I ran PBE+U calculations in VASP for 10 crystals of space group P-31c that contain fluorine, and the table gives the resulting formation energy, lattice parameter c, band gap on the k-point mesh and volume per atom. A gap below 0.1 eV counts as zero.

```
crystal   formation energy (eV/atom)  c (Å)  gap on the k-point mesh (eV)  volume per atom (Å³)
CaLiFeF6                       −3.34   9.91                          4.17                  12.8
BaCrAgF6                       −3.06  10.52                          3.11                  17.7
CaCrAgF6                       −3.04   9.50                          2.82                  14.8
SrMnCuF6                       −2.98  10.44                          0.00                  15.2
NaSrNiF6                       −2.97  10.08                          2.56                  15.0
NaCaNiF6                       −2.96   9.51                          2.41                  13.7
NaMgNiF6                       −2.78   8.84                          2.11                  11.7
CaCoAgF6                       −2.65   9.38                          0.40                  14.6
GaTlNiF6                       −2.44   8.97                          3.77                  13.7
VCdAuF6                        −2.30   9.36                          0.71                  15.0
```

NaMgNiF6 shows the smallest lattice parameter c (8.84 Å), and BaCrAgF6 the largest (10.52 Å). There is a general tendency for the formation energy to be lower in crystals whose lattice parameter c is larger, with some departures.

One departure from the trend: SrMnCuF6 has a larger lattice parameter c than CaLiFeF6 (10.44 Å versus 9.91 Å), while its formation energy is higher (−2.98 eV/atom versus −3.34 eV/atom). The same departure from the tendency appears for NaSrNiF6 and CaCrAgF6. Although NaSrNiF6 has the larger lattice parameter c of the two (10.08 Å versus 9.50 Å), its formation energy is higher: −2.97 eV/atom against −3.04 eV/atom.